Each of the 14 point defects in crystals that contain titanium below appears with its distance to the site's neighbours and change in volume per atom, computed with SevenNet-0 in SevenNet.

| crystal | crystal structure | defect | mean distance to neighbours (Å) | change in volume (%) |
|---|---|---|---|---|
| TiTa3C4 | C2/m | 25% S | 2.52 | 11.37 |
| TiO2 | I4_1/amd | 25% Sb | 2.07 | 7.16 |
| Sr3HfTi2O9 | Cmmm | Bi-doped, cell of 30 atoms | 2.21 | 5.92 |
| TiNbCN | R3m | Zr-doped, cell of 28 atoms | 2.24 | 2.04 |
| TiCo2 | cubic Laves | Zr-doped, cell of 24 atoms | 2.85 | 1.74 |
| SrTiO3 | cubic perovskite | 8.33% N | 1.94 | 1.38 |
| TiIr3 | Cu3Au type | Zr-doped, cell of 32 atoms | 2.80 | 1.14 |
| TiGe2 | Fddd | 8.33% Hf | 2.87 | 0.89 |
| TiSi3O8 | Immm | F-doped, cell of 36 atoms | 2.00 | 0.53 |
| TiNbInC | P-6m2 | Ag-doped, cell of 32 atoms | 3.11 | -0.28 |
| TiAlCu2 | Heusler | Ni-doped, cell of 32 atoms | 2.56 | -0.51 |
| TiNi4GeO8 | F-43m | 12.5% N | 1.89 | -1.06 |
| Ti4AlN3 | P6_3/mmc | 12.5% Mn | 2.06 | -1.49 |
| ZrTiCN | P4mm | 25% V | 2.22 | -4.58 |

Among these crystals, the largest distance to the site's neighbours belongs to Ag-doped TiNbInC, at 3.11 Å, and the smallest to TiNi4GeO8 with 12.5% N, at 1.89 Å. Between change in volume per atom and distance to the site's neighbours, the table shows no evident trend.